Results for sheets that contain selenium: ionisation energy and band gap

Calculations with SCAN in GPAW provided the ionisation energy and band gap of the 11 sheets that contain selenium collected in the following table. The calculations rest on crystal structures obtained beforehand by relaxation with PBE.

```
crystal,ionisation energy (eV),band gap (eV)
AlGaIn2Te2Se2,5.23,0.68
MnBiSbSe4,5.30,0.58
MoSe2,5.54,1.52
WMoSe2S2,5.70,1.57
GaSe,6.09,2.20
Pt3Se4S2,6.19,1.78
InSe,6.20,1.69
Ga3Se2S,6.21,2.38
Hf2TiSeS5,6.25,0.67
ZrHf2SeS5,6.46,1.32
Hf2SnSeS5,6.62,1.07
```

The values of the ionisation energy span the interval between 5.23 eV, found for AlGaIn2Te2Se2, and 6.62 eV, found for Hf2SnSeS5. The values given here reveal no systematic dependence of the band gap on the ionisation energy. Although the ionisation energy of InSe (6.20 eV) is close to that of Hf2TiSeS5 (6.25 eV), the two crystals differ markedly in band gap: 1.69 eV against 0.67 eV. On average, the ionisation energy is 6.44 eV for the 3 crystals that contain hafnium and 5.81 eV for the others.